**Crystals that contain molybdenum: volume per atom and density**

The table below lists the volume per atom and density of 11 crystals that contain molybdenum, calculated with GFN1-xTB in tblite. The mean atomic mass is derived from the formula alone and does not come from the calculations.

```
crystal	structure	mean atomic mass (u)	volume per atom (Å³)	density (g/cm³)
NbMo2Se3S3	P3m1	69	17.95	6.3
TlMo6S8	R-3	69	20.34	5.6
NbMo3Se4S4	P3m1	69	18.16	6.3
W3MoSe8	P6_3/mmc	107	19.05	9.3
TaMo3S8	Imm2	60	17.41	5.8
NbMo3S8	Imm2	53	17.32	5.1
InMo6S8	R-3	63	17.95	5.8
NbMo3Se7S	P3m1	80	19.10	7.0
WMoS4	P2/m	68	17.15	6.6
TlMo6Se8	R-3	94	22.98	6.8
TaWMo2Se8	P3m1	99	19.35	8.5
```

- The volume per atom ranges from 17.15 Å³ for WMoS4 to 22.98 Å³ for TlMo6Se8.
- Crystals with a higher mean atomic mass tend to have a larger volume per atom as well.
- Comparing W3MoSe8 with TlMo6S8 gives a counterexample. The mean atomic mass is higher for W3MoSe8 (107 u against 69 u), while the volume per atom is smaller (19.05 Å³ against 20.34 Å³).
- For the 8 entries that contain sulfur, the volume per atom averages 18.17 Å³. The remaining entries average 20.46 Å³.

Not all of the crystals considered need be obtainable in practice. Calculations of this kind do not decide the matter, and some exist only on paper.